**Computed density and band gap for a set of crystals of space group P-3m1 that contain oxygen**

This table shows the density and band gap of 16 crystals of space group P-3m1 that contain oxygen. None of the values is measured: all were calculated in VASP with PBE. It is worth remembering that PBE usually gives band gaps smaller than those found by measurement.

| crystal | density (g/cm³) | band gap (eV) |
|---|---|---|
| Y2O3 | 5.45 | 4.155 |
| Ca2Li2Mg2O5 | 3.10 | 4.018 |
| Rb2Al2Sb2O7 | 3.91 | 3.604 |
| MgNb2Pb3O9 | 8.03 | 2.648 |
| ZrTi2Pb3O9 | 7.89 | 2.126 |
| ScGa2InO6 | 5.61 | 1.939 |
| CsCu3O2 | 4.37 | 1.409 |
| Gd2SeO2 | 7.73 | 1.340 |
| SrAl2SnO6 | 4.75 | 1.119 |
| ZrAl2PbO6 | 5.94 | 0.836 |
| SrTiAl2O6 | 4.08 | 0.834 |
| AlInCu2O4 | 5.65 | 0.602 |
| La2YTi3O9 | 5.95 | 0.000 |
| MoSe2O9 | 4.33 | 0.000 |
| Pb4Bi2O9 | 9.11 | 0.000 |
| Li2CoNiO4 | 4.71 | 0.000 |

In this table the band gap and the density show no clear relation to each other.